This page collects 8 crystals of space group P-43m that contain antimony together with their lattice parameter a and formation energy, which we calculated with MACE-MPA-0 using MACE. Note on the columns: the mean atomic mass follows from the formula alone and does not depend on the calculations.

```
crystal	mean atomic mass (u)	a (Å)	formation energy (eV/atom)
Ti4CoIr3Sb4	110	6.11	-0.70
Al3InSb4	85	6.30	-0.15
In4SbP3	84	6.13	-0.17
Y2Mg3Sb4	82	6.86	-0.45
Ga4SbAs3	78	5.86	-0.28
GaB3Sb4	74	5.50	0.33
Al4Sb3As	69	6.08	-0.22
AlB3Sb4	68	5.51	0.34
```

Y2Mg3Sb4 shows the largest lattice parameter a in this set, 6.86 Å, and GaB3Sb4 the smallest, 5.50 Å. On the whole, the lattice parameter a follows the mean atomic mass: where the mean atomic mass is higher, the lattice parameter a tends to be larger too. One exception to this is Ti4CoIr3Sb4, which has a higher mean atomic mass than Y2Mg3Sb4 (110 u against 82 u), yet its lattice parameter a of 6.11 Å is smaller than the 6.86 Å of Y2Mg3Sb4.